**Calculated density of states near the Fermi level, substitution energy and distance to the site's neighbours for gold-doped crystals that contain silver**

The table below lists density of states near the Fermi level, substitution energy and distance to the site's neighbours for 8 gold-doped crystals that contain silver. All values were calculated with r2SCAN in VASP.

```
crystal   crystal structure                      defect  DOS within 0.4 eV of the Fermi level (states/eV per atom)  substitution energy (eV)  mean distance to neighbours (Å)
Li2AgSn               F-43m  Au-doped, cell of 32 atoms                                                        0.3                     −0.68                             2.81
Ag                      hcp  Au-doped, cell of 36 atoms                                                        0.3                     −0.23                             2.91
InCu2Ag3              P-6m2  Au-doped, cell of 24 atoms                                                        0.3                     −0.26                             2.92
Na3In2Ag              Fd-3m  Au-doped, cell of 24 atoms                                                        0.3                     −0.66                             2.92
ScAg              CsCl type  Au-doped, cell of 32 atoms                                                        0.8                     −1.28                             2.93
In2Ag                I4/mcm  Au-doped, cell of 24 atoms                                                        0.4                     −0.50                             2.93
Zr2Ag                I4/mmm  Au-doped, cell of 27 atoms                                                        0.7                     −1.11                             3.10
ZrAg                 P4/nmm  Au-doped, cell of 32 atoms                                                        0.5                     −1.01                             3.13
```

The substitution energy ranges from −1.28 eV for Au-doped ScAg to −0.23 eV for Au-doped Ag. Crystals with a higher density of states near the Fermi level mostly have a lower substitution energy. The trend fails for Au-doped In2Ag and Au-doped Li2AgSn. Of the two, Au-doped In2Ag has the higher density of states near the Fermi level, at 0.4 states/eV per atom against 0.3 states/eV per atom. Yet its substitution energy of −0.50 eV is higher than the −0.68 eV of Au-doped Li2AgSn. For crystals that contain indium (3 of them), the average substitution energy is −0.47 eV. For the others it is −0.86 eV.

Note on defects: neutral charge, with atoms exchanged with the pure elements.